Calculated values (LDA, GPAW 26.7.0) of the minimum direct gaps are tabulated for 11 crystals that contain bromine. Relaxation of the structures had been done with r2SCAN in advance. The column of mean atomic mass was obtained from the formula alone.

```
crystal	mean atomic mass (u)	minimum direct gap (eV)
CsPbBr3 (Pnma)	116	2.757
Cs4SnPb3Br12 (Im-3m)	112	1.151
Cs4CaPb3Br12 (Im-3m)	108	2.260
Cs2PtBr6 (Fm-3m)	104	1.207
CsBaBr3 (Pnma)	102	4.019
Cs2TeBr6 (Fm-3m)	97	2.195
Cs2SeBr6 (Fm-3m)	92	1.955
Rb6Br5Cl (C2/m)	79	3.779
Ga4Br7 (R-3m)	76	1.954
TiZnBr6 (R-3)	74	1.236
NaYBr2Cl2 (R3m)	57	3.624
```

The largest minimum direct gap in the table is found for CsBaBr3 (4.019 eV), the smallest for Cs4SnPb3Br12 (1.151 eV). No tendency linking the minimum direct gap to the mean atomic mass can be made out from these values. The mean atomic mass of Cs2PtBr6 (104 u) is close to that of CsBaBr3 (102 u). Their minimum direct gaps, 1.207 eV and 4.019 eV, differ clearly.